Results for films that contain nickel: density of states near the Fermi level, mean nearest-neighbour distance, maximum atomic spin moment and surface energy

For 10 films that contain nickel, the following table gives the density of states near the Fermi level, mean nearest-neighbour distance, maximum atomic spin moment and surface energy as calculated with PBEsol in the unnamed code.

| crystal | crystal structure | film | DOS within 0.2 eV of the Fermi level (states/eV per atom) | mean nearest-neighbour distance (Å) | max. spin moment of an atom (μB) | surface energy (J/m²) |
|---|---|---|---|---|---|---|
| MnGaNi2(100) | I4/mmm | 7.5 Å | 0.8 | 2.4404 | 3.75 | 2.142 |
| FeNiB(010) | Ima2 | 10.0 Å | 0.8 | 2.0408 | 2.41 | 3.249 |
| MnFe2Ni9(0001) | P-3m1 | 6.1 Å | 1.0 | 2.4433 | 2.96 | 2.451 |
| Fe2Co4Ni(100) | C2/m | 14.9 Å | 1.1 | 2.4212 | 2.65 | 2.966 |
| Co2Ni2Cu(10-11) | R-3m | 8.5 Å | 1.2 | 2.3809 | 1.81 | 2.678 |
| CoNiPd2(110) | Pmm2 | 10.6 Å | 1.2 | 2.4737 | 2.03 | 1.859 |
| FeCoNi(010) | Imm2 | 5.3 Å | 1.2 | 2.4333 | 2.82 | 2.824 |
| InNi3(0001) | P6_3/mmc | 10.4 Å | 1.3 | 2.4962 | 0.28 | 1.776 |
| Ni3Pd(110) | Pmmm | 6.2 Å | 1.8 | 2.4395 | 0.84 | 2.017 |
| Ni4PdPt2(11-20) | R3m | 5.3 Å | 1.9 | 2.4258 | 0.95 | 2.287 |

The surface energy ranges from 1.776 J/m² for InNi3(0001) to 3.249 J/m² for FeNiB(010). The mean nearest-neighbour distance and the surface energy largely run against each other: a larger mean nearest-neighbour distance usually comes with a lower surface energy. An exception is MnFe2Ni9(0001): its mean nearest-neighbour distance of 2.4433 Å is larger than that of Ni3Pd(110) (2.4395 Å), while its surface energy of 2.451 J/m² is higher than that of Ni3Pd(110) (2.017 J/m²). The 4 crystals that contain iron have a mean surface energy of 2.873 J/m², the others a mean of 2.127 J/m².